### Point defects in crystals that contain selenium, maximum atomic spin moment and maximum shift of a host atom

The table below lists maximum atomic spin moment and maximum shift of a host atom for 8 point defects in crystals that contain selenium, all calculated with PBE in GPAW.

| crystal | crystal structure | defect | max. spin moment of an atom (μB) | max. shift of a host atom (Å) |
|---|---|---|---|---|
| MnSe | R-3m | Mn-on-Se antisite, cell of 28 atoms | 4.047 | 1.21 |
| MnGa2Se4 | I-42m | H interstitial, cell of 29 atoms | 4.077 | 0.25 |
| In2CdSe4 | P-42m | Cd vacancy, cell of 27 atoms | 0.207 | 0.74 |
| Na2SeO4 | Fddd | Na vacancy, cell of 27 atoms | 0.060 | 0.22 |
| Zn2SeS | P-4m2 | Zn-on-S antisite, cell of 32 atoms | 0.233 | 0.23 |
| GeAsSe | – | Ge-on-As antisite, sheet, cell of 24 atoms | 0.146 | 0.27 |
| PbSe | rock salt | Se-on-Pb antisite, cell of 32 atoms | 0.000 | 0.04 |
| BiSbTe2Se | – | Sb vacancy, sheet, cell of 34 atoms | 0.039 | 0.11 |

The maximum shift of a host atom of the Mn-on-Se antisite in MnSe is largest in the table at 1.21 Å, while that of the Se-on-Pb antisite in PbSe is smallest at 0.04 Å. Roughly speaking, maximum atomic spin moment follows maximum shift of a host atom: a larger maximum shift of a host atom mostly goes with a larger maximum atomic spin moment. Compare the Cd vacancy in In2CdSe4 with the H interstitial in MnGa2Se4: maximum shift of a host atom is 0.74 Å and 0.25 Å, maximum atomic spin moment is 0.207 μB and 4.077 μB. So the Cd vacancy in In2CdSe4 has the larger maximum shift of a host atom but the smaller maximum atomic spin moment.